Below are 16 crystals of space group P2_1/m with their effective electron mass, volume per atom and band gap, as calculated using VASP 6.6.1 with PBE+D3(BJ).

```
crystal     electron mass (mₑ)  volume per atom (Å³)  band gap (eV)
Sb4Te3S3                  0.21                 27.94            0.4
InBiSe3                   0.18                 26.62            0.4
CdSnO2                    0.42                 17.19            0.5
CuSO3                     0.55                 12.12            0.5
HfSeS                     0.65                 23.02            0.5
Cu2BiSbO4                 0.85                 14.16            0.5
Mo2TeSe2S                 0.61                 20.69            0.8
Sb4Se3S3                  0.39                 24.95            0.8
SbAsS2I2                  0.27                 27.76            0.9
AlB3P2N2                  0.56                 12.83            0.9
HfS3                      0.64                 19.84            1.0
As2SeSBr2                 0.33                 24.42            1.2
BiSbSe2I2                 0.28                 31.40            1.3
AgSO3                     0.91                 12.74            1.4
BiSbSe2Cl2                0.31                 27.10            1.4
CaMgCd2Cl8                0.47                 24.84            3.8
```

Volume per atom ranges from 12.12 Å³ for CuSO3 up to 31.40 Å³ for BiSbSe2I2. Crystals with a larger volume per atom mostly have a smaller effective electron mass, though not in every case. One exception: HfSeS has the larger volume per atom (23.02 Å³ against 12.12 Å³ for CuSO3), yet its effective electron mass (0.65 mₑ) is larger than that of CuSO3 (0.55 mₑ). For AlB3P2N2 and AgSO3, volume per atom is almost identical at 12.83 Å³ and 12.74 Å³, whereas effective electron mass differs clearly, at 0.56 mₑ and 0.91 mₑ. Averaged over the 4 crystals that contain oxygen, the volume per atom is 14.05 Å³, against 24.28 Å³ for the rest.